# Density, minimum optical phonon frequency and mean nearest-neighbour distance for crystals that contain phosphorus

This table holds density, minimum optical phonon frequency and mean nearest-neighbour distance of 8 crystals that contain phosphorus, all worked out by calculation in the unnamed code with r2SCAN+rVV10.

| crystal | structure | density (g/cm³) | min. optical phonon at Γ (cm⁻¹) | mean nearest-neighbour distance (Å) |
|---|---|---|---|---|
| TaNbP2 | P-6m2 | 8.823 | 188.31 | 2.532 |
| GaAsP2Te6 | R3 | 5.334 | 30.36 | 2.537 |
| GaAsP2Se6 | R3 | 4.443 | 32.46 | 2.337 |
| ScPbPBr2 | P-6m2 | 4.031 | -61.47 | 2.828 |
| Li2MnCoP2 | P-4m2 | 3.993 | 243.21 | 2.335 |
| Al4As3P | Amm2 | 3.412 | 77.98 | 2.413 |
| GaAsP2S6 | R3 | 2.931 | 37.04 | 2.184 |
| LiMg2P2 | I4/mmm | 1.986 | -145.35 | 2.695 |

The minimum optical phonon frequency ranges from -145.35 cm⁻¹ for LiMg2P2 to 243.21 cm⁻¹ for Li2MnCoP2. Crystals with a higher minimum optical phonon frequency mostly have a smaller mean nearest-neighbour distance. One exception: TaNbP2 has a higher minimum optical phonon frequency than GaAsP2Se6, 188.31 cm⁻¹ against 32.46 cm⁻¹, but a larger mean nearest-neighbour distance, 2.532 Å against 2.337 Å. The minimum optical phonon frequency decreases step by step in GaAsP2S6 37.04 cm⁻¹, GaAsP2Se6 32.46 cm⁻¹, GaAsP2Te6 30.36 cm⁻¹, a series in which one element descends one group.

The table lists imaginary frequencies as negative values. Where one appears, the structure is not stable in this form.